Calculated electronic permittivity and minimum optical phonon frequency of crystals that contain caesium

The table below gives the electronic permittivity and minimum optical phonon frequency for 16 crystals that contain caesium, all of them calculated with PBE in VASP.

| crystal | electronic relative permittivity | min. optical phonon at Γ (cm⁻¹) |
|---|---|---|
| CsLuS2 (R-3m) | 5.08 | 53.02 |
| CsAu3O2 (P-3m1) | 4.19 | 18.49 |
| CsTlIBr (P4/mmm) | 3.51 | −43.97 |
| Cs2ScAgCl6 (Fm-3m) | 3.36 | 35.10 |
| CsTlBr2 (P-3m1) | 3.28 | 22.86 |
| Cs2PdCl6 (Fm-3m) | 3.13 | 44.07 |
| CsLiTeO4 (I-4) | 2.60 | 61.52 |
| CsKICl (R3m) | 2.60 | 48.42 |
| CsRbICl (R3m) | 2.56 | 45.36 |
| CsKBr2 (R-3m) | 2.52 | 55.20 |
| CsReO4 (I4_1/amd) | 2.48 | −33.79 |
| Cs2RbYCl6 (Fm-3m) | 2.47 | −46.51 |
| Cs2RbCl3 (I4/mmm) | 2.34 | 29.13 |
| CsRb3Br2F2 (I4/mmm) | 2.26 | −81.30 |
| CsNaF2 (R-3m) | 2.24 | 70.55 |
| CsRbClF (P4mm) | 2.18 | 28.86 |

I find the highest minimum optical phonon frequency for CsNaF2 (70.55 cm⁻¹) and the lowest minimum optical phonon frequency for CsRb3Br2F2 (−81.30 cm⁻¹). The minimum optical phonon frequencies and electronic permittivities in the table do not vary together in any evident manner.

Negative values in the table of phonon frequencies stand for imaginary frequencies. Where they appear, the structure is not stable in the form considered here.